**Record of lattice parameter c, Poisson's ratio and minimum direct gap for crystals of space group P3m1 that contain sulfur**

This entry records the lattice parameter c, Poisson's ratio and minimum direct gap of 8 crystals of space group P3m1 that contain sulfur. The values came from r2SCAN+D3(BJ) calculations run in GPAW.

```
crystal	c (Å)	Poisson's ratio	minimum direct gap (eV)
HfSnS4	11.8781	0.2412	2.135
HfTiS4	11.6806	0.2476	0.748
Zn3HgSe2S2	13.1056	0.3315	1.224
ZnCd2Te2S	10.7808	0.3671	0.350
HfPtS4	11.3016	0.2471	1.724
Zn4TeS3	12.8363	0.3021	0.839
Mg3HgSe2S2	13.4214	0.3624	1.690
ZrHfS4	11.8104	0.2458	1.857
```

The highest Poisson's ratio in the table was found for ZnCd2Te2S, at 0.3671. The lowest Poisson's ratio was that of HfSnS4, at 0.2412. In most cases, a crystal with a higher Poisson's ratio showed a smaller minimum direct gap. Mg3HgSe2S2 and HfTiS4 were one exception. Although Mg3HgSe2S2 had the higher Poisson's ratio (0.3624, against 0.2476 for HfTiS4), its minimum direct gap of 1.690 eV was larger than the 0.748 eV of HfTiS4. Although the Poisson's ratio was almost equal for HfTiS4 and ZrHfS4 (0.2476, 0.2458), the minimum direct gap was 0.748 eV for HfTiS4 and 1.857 eV for ZrHfS4. The mean Poisson's ratio was 0.2454 among the 4 crystals that contain hafnium and 0.3408 among the rest.